Calculated mean nearest-neighbour distance, layer spacing and energy above the bulk for sheets that contain sulfur

With PET-OMat-S+D3(BJ) in UPET 0.3.1, the mean nearest-neighbour distance, layer spacing and energy above the bulk were calculated for 14 sheets that contain sulfur. The results are listed in the table.

\begin{tabular}{lrrrr}
\hline
crystal & form & mean nearest-neighbour distance (Å) & layer spacing (Å) & energy above the bulk (J/m²) \\
\hline
Sb4Te2SeS3 & 3 layers & 2.78 & 9.512 & 0.347 \\
As2Te2S & 2 layers & 2.75 & 9.539 & 0.437 \\
In6Se5S & 2 layers & 2.62 & 8.281 & 0.317 \\
Hf2Sn2Se5S3 & 2 layers & 2.62 & 6.013 & 0.387 \\
Sn2SeS3 & 3 layers & 2.61 & 5.942 & 0.341 \\
In2SeS & 3 layers & 2.60 & 8.210 & 0.322 \\
ZrSnS4 & 3 layers & 2.56 & 5.749 & 0.378 \\
ZrHf2SeS5 & 2 layers & 2.55 & 5.819 & 0.430 \\
GaIn3Se3S & 3 layers & 2.55 & 8.151 & 0.317 \\
Ga4Se3S & 2 layers & 2.43 & 7.873 & 0.308 \\
Ga5InSe4S2 & 2 layers & 2.43 & 7.950 & 0.308 \\
AlInS3 & 3 layers & 2.40 & 8.896 & 0.339 \\
ZrS3 & 2 layers & 2.34 & 8.780 & 0.381 \\
Pd3P2S8 & 2 layers & 2.11 & 7.316 & 0.510 \\
\hline
\end{tabular}

The layer spacing is almost equal for Sb4Te2SeS3 (9.512 Å) and As2Te2S (9.539 Å). The energy above the bulk, however, is 0.347 J/m² for Sb4Te2SeS3 and 0.437 J/m² for As2Te2S. A clear link between layer spacing and energy above the bulk is not seen here. The crystals that contain indium number 5. A mean energy above the bulk of 0.321 J/m² is found for them, against 0.391 J/m² for the rest.